**Volume per atom and effective electron mass for a set of crystals with the antifluorite structure**

This section collects volume per atom and effective electron mass for 9 crystals with the antifluorite structure. The values are results of PBE calculations carried out with CP2K 2026.2. Only the mean atomic mass is not a calculated quantity here. It is fixed by the formula.

```
crystal  volume per atom (Å³)  mean atomic mass (u)  electron mass (mₑ)
Li2O                    8.319                  9.96               0.660
K2O                    22.677                 31.40               0.394
Rb2S                   40.321                 67.67               0.340
K2Se                   39.082                 52.39               0.321
Rb2Se                  45.084                 83.30               0.312
K2Te                   47.262                 68.60               0.301
Rb2Te                  53.374                 99.51               0.300
Li2Se                  18.075                 30.95               0.288
Na2S                   23.721                 26.01               0.286
```

- The volume per atom and the mean atomic mass tend to rise together: a larger volume per atom usually comes with a higher mean atomic mass.
- Against this trend, K2Te has a larger volume per atom than Rb2Se (47.262 Å³ versus 45.084 Å³), and still the mean atomic mass of K2Te is lower: 68.60 u against 83.30 u.
- The 3 crystals that contain rubidium have a mean volume per atom of 46.260 Å³, the others one of 26.523 Å³.

The densities here are likely slightly too low, because PBE usually gives volumes slightly larger than measured.